## Mean nearest-neighbour distance and surface energy of films with (11-20) faces

The following table contains calculated values: the mean nearest-neighbour distance and surface energy of 9 films with (11-20) faces, obtained with PET-OMAD-S in UPET.

```json
[
  {"crystal": "Ga2In3As3P2(11-20)", "crystal structure": "R3m", "film": "6.2 Å", "mean nearest-neighbour distance (Å)": 2.48, "surface energy (J/m²)": 0.6},
  {"crystal": "GaInAsN(11-20)", "crystal structure": "P3m1", "film": "3.8 Å", "mean nearest-neighbour distance (Å)": 2.03, "surface energy (J/m²)": 0.5},
  {"crystal": "CdTe(11-20)", "crystal structure": "wurtzite", "film": "6.9 Å", "mean nearest-neighbour distance (Å)": 2.76, "surface energy (J/m²)": 0.2},
  {"crystal": "Al3GaAs3P(11-20)", "crystal structure": "R3m", "film": "8.0 Å", "mean nearest-neighbour distance (Å)": 2.40, "surface energy (J/m²)": 0.8},
  {"crystal": "Sn2TeSe(11-20)", "crystal structure": "R-3m", "film": "8.7 Å", "mean nearest-neighbour distance (Å)": 2.83, "surface energy (J/m²)": 0.3},
  {"crystal": "AlInBiAs(11-20)", "crystal structure": "R3m", "film": "20.1 Å", "mean nearest-neighbour distance (Å)": 2.57, "surface energy (J/m²)": 0.4},
  {"crystal": "GaAlAs2(11-20)", "crystal structure": "R3m", "film": "12.1 Å", "mean nearest-neighbour distance (Å)": 2.44, "surface energy (J/m²)": 0.7},
  {"crystal": "MgHgTe2(11-20)", "crystal structure": "R3m", "film": "6.9 Å", "mean nearest-neighbour distance (Å)": 2.76, "surface energy (J/m²)": 0.3},
  {"crystal": "TaN(11-20)", "crystal structure": "WC type", "film": "7.4 Å", "mean nearest-neighbour distance (Å)": 2.12, "surface energy (J/m²)": 3.1}
]
```

A tendency can be seen in the table: a larger mean nearest-neighbour distance mostly comes with a lower surface energy. Al3GaAs3P(11-20) and GaInAsN(11-20) form an exception: with mean nearest-neighbour distance values of 2.40 Å and 2.03 Å, the surface energy of Al3GaAs3P(11-20) (0.8 J/m²) is higher than that of GaInAsN(11-20) (0.5 J/m²). The mean nearest-neighbour distance ranges from 2.03 Å for GaInAsN(11-20) to 2.83 Å for Sn2TeSe(11-20).